## Band gap, formation energy, volume per atom and density for a set of crystals that contain antimony

This table gives band gap, formation energy, volume per atom and density for 7 crystals that contain antimony. None of these values are measured. They come from PBEsol+D3(BJ) calculations carried out in VASP 6.6.1. With PBEsol+D3(BJ), calculated band gaps tend to be smaller than measured ones, so the values here should be read with that in mind.

```
crystal	structure	band gap (eV)	formation energy (eV/atom)	volume per atom (Å³)	density (g/cm³)
Mg2SbN3	Cmc2_1	1.48	-0.56	13.2	4.442
AlSbO3	cubic perovskite	1.07	-2.08	10.1	6.487
Al4SbAs3	P-43m	0.61	-0.25	23.8	3.969
Al2In2SbAs3	Pm	0.48	-0.16	26.2	4.997
Ga2In2SbAs3	Pm	0.00	-0.12	25.9	5.735
GaInSbN	Pmm2	0.00	0.05	20.1	6.623
Al2In4Sb5P	P3m1	0.00	0.00	30.2	5.288
```

Crystals with a higher formation energy mostly have a smaller band gap, though this is a tendency and not a strict rule. The trend does not hold for Mg2SbN3 and AlSbO3. The formation energy is −0.56 eV/atom for Mg2SbN3 and −2.08 eV/atom for AlSbO3, while the band gap is 1.48 eV and 1.07 eV respectively, so the band gap of Mg2SbN3 is larger. Of the crystals in the table, 4 contain indium. Their mean band gap is 0.12 eV, while the others average 1.05 eV.